Crystals that contain silver: formation energy and elastic constant C12

This table holds calculated formation energy and elastic constant C12 for 13 crystals that contain silver. The calculations used PET-OMat-S as implemented in UPET.

| crystal | structure | formation energy (eV/atom) | C12 (GPa) |
|---|---|---|---|
| TiAgPt2 | P-6m2 | -0.4315 | 107.3 |
| CaAg3Pt2 | P6/mmm | -0.3112 | 71.6 |
| Li2TlAg | Heusler | -0.2391 | 32.1 |
| Mg2In3Ag3 | P-6m2 | -0.1010 | 39.9 |
| ZnAg | CsCl type | -0.0521 | 83.4 |
| Ga3Ag2 | P-3m1 | 0.0418 | 58.0 |
| Ag5Bi | R32 | 0.0650 | 59.4 |
| V2AgSb3 | P-4m2 | 0.0894 | 102.1 |
| Ag2AuBi | F-43m | 0.0915 | 78.0 |
| Ag2RhIr | P3m1 | 0.1571 | 127.5 |
| AlCo5Ag6 | P3m1 | 0.2549 | 104.1 |
| KAgMo2C2 | P-6m2 | 0.4660 | 56.8 |
| LiAgPbN2 | P-4m2 | 0.5843 | 71.4 |

Of all entries, Ag2RhIr shows the highest elastic constant C12 (127.5 GPa) and Li2TlAg the lowest elastic constant C12 (32.1 GPa). The formation energy and the elastic constant C12 show no consistent connection here.